The table below collects the band gaps for 10 crystals of space group P2_1/m, computed with r2SCAN in VASP. Just so it's clear where the structures come from, they had been relaxed with rev-vdW-DF2 beforehand, not with the method used for these values. The mean atomic mass column isn't a calculated result, since it simply follows from the formula.

| crystal | mean atomic mass (u) | band gap (eV) |
|---|---|---|
| ReWTe4 | 146.74 | 0.00 |
| ReWSe4 | 114.32 | 0.00 |
| NbPtSe4 | 100.64 | 0.00 |
| SnPbO2 | 89.48 | 0.79 |
| ReWS4 | 83.05 | 0.00 |
| GeSnSeS | 75.59 | 0.78 |
| PbSeO3 | 66.83 | 3.31 |
| Ge2SeS | 64.07 | 1.12 |
| WMoO6 | 46.97 | 1.43 |
| MoO3 | 35.99 | 2.06 |

Split the table into the 4 crystals that contain oxygen and the others, and the mean band gap is 1.90 eV for the first group and 0.32 eV for the second. Broadly, crystals with a larger band gap have a lower mean atomic mass, though not every pair follows this. One exception is PbSeO3 against WMoO6: PbSeO3 has the larger band gap (3.31 eV against 1.43 eV), yet its mean atomic mass is higher, 66.83 u against 46.97 u.